**Table of density, formation energy and mean nearest-neighbour distance for crystals that contain molybdenum**

The values of density, formation energy and mean nearest-neighbour distance shown here for 8 crystals that contain molybdenum come from r2SCAN calculations carried out in VASP.

```json
[
  {"crystal": "Co4CuIrWMo", "structure": "Pm", "density (g/cm³)": 13.25, "formation energy (eV/atom)": 0.1153, "mean nearest-neighbour distance (Å)": 2.5009},
  {"crystal": "NbW2MoSi8", "structure": "P2/m", "density (g/cm³)": 7.90, "formation energy (eV/atom)": -0.3724, "mean nearest-neighbour distance (Å)": 2.6182},
  {"crystal": "W2MoSi4Ge2", "structure": "Fmm2", "density (g/cm³)": 9.53, "formation energy (eV/atom)": -0.1979, "mean nearest-neighbour distance (Å)": 2.5965},
  {"crystal": "TiMoSi3Ge", "structure": "Amm2", "density (g/cm³)": 5.89, "formation energy (eV/atom)": -0.3197, "mean nearest-neighbour distance (Å)": 2.6295},
  {"crystal": "MoB", "structure": "Cmcm", "density (g/cm³)": 8.58, "formation energy (eV/atom)": -0.5070, "mean nearest-neighbour distance (Å)": 2.0828},
  {"crystal": "Mo2AsC", "structure": "Pmm2", "density (g/cm³)": 8.71, "formation energy (eV/atom)": -0.0116, "mean nearest-neighbour distance (Å)": 2.3344},
  {"crystal": "HfTiMo2Si4", "structure": "Pmm2", "density (g/cm³)": 7.07, "formation energy (eV/atom)": -0.3026, "mean nearest-neighbour distance (Å)": 2.5696},
  {"crystal": "Ta5Mo3", "structure": "P4/mmm", "density (g/cm³)": 14.53, "formation energy (eV/atom)": -0.1632, "mean nearest-neighbour distance (Å)": 2.7693}
]
```

On the whole, crystals with a higher density also have a higher formation energy, though the trend is not strict. Comparing MoB and TiMoSi3Ge shows an exception. The density is higher for MoB (8.58 g/cm³) than for TiMoSi3Ge (5.89 g/cm³). The formation energy, however, is lower for MoB (-0.5070 eV/atom) than for TiMoSi3Ge (-0.3197 eV/atom). In this set, TiMoSi3Ge has the lowest density, at 5.89 g/cm³, and Ta5Mo3 the highest density, at 14.53 g/cm³. MoB and Mo2AsC have almost the same density (8.58 g/cm³ and 8.71 g/cm³), but their formation energy differs clearly: -0.5070 eV/atom against -0.0116 eV/atom.

Whether all of these crystals can be made is not something these calculations show. Some of them have only ever been modelled.